### Computed values of volume per atom, effective electron mass and density, crystals that contain lithium

Here you find 10 crystals that contain lithium, each with its volume per atom, effective electron mass and density. These numbers come from r2SCAN calculations run in VASP.

```
crystal           structure  volume per atom (Å³)  electron mass (mₑ)  density (g/cm³)
LiNO3                  R-3c                  9.33               3.818              2.5
LiNbO2             P6_3/mmc                  9.50               1.661              5.8
LiLa2FeO6               R-3                 11.22               1.493              6.5
LiTaO3                Fd-3m                 13.77               0.700              5.7
Li2SiO3              Cmc2_1                  9.72               0.565              2.6
CaLiH3     cubic perovskite                  9.41               0.479              1.8
Li6NCl3               P-3m1                 14.02               0.474              1.9
NaLi2P              Heusler                 15.00               0.321              1.9
LiInSe2              I4/mcm                 23.96               0.228              4.8
LiAlPb2O6             P-31m                 11.34               0.105              8.0
```

On the whole, a larger effective electron mass tends to come with a smaller volume per atom. This does not hold for LiLa2FeO6 and CaLiH3. The effective electron mass of LiLa2FeO6 is larger (1.493 mₑ against 0.479 mₑ), but its volume per atom of 11.22 Å³ is larger than the 9.41 Å³ of CaLiH3.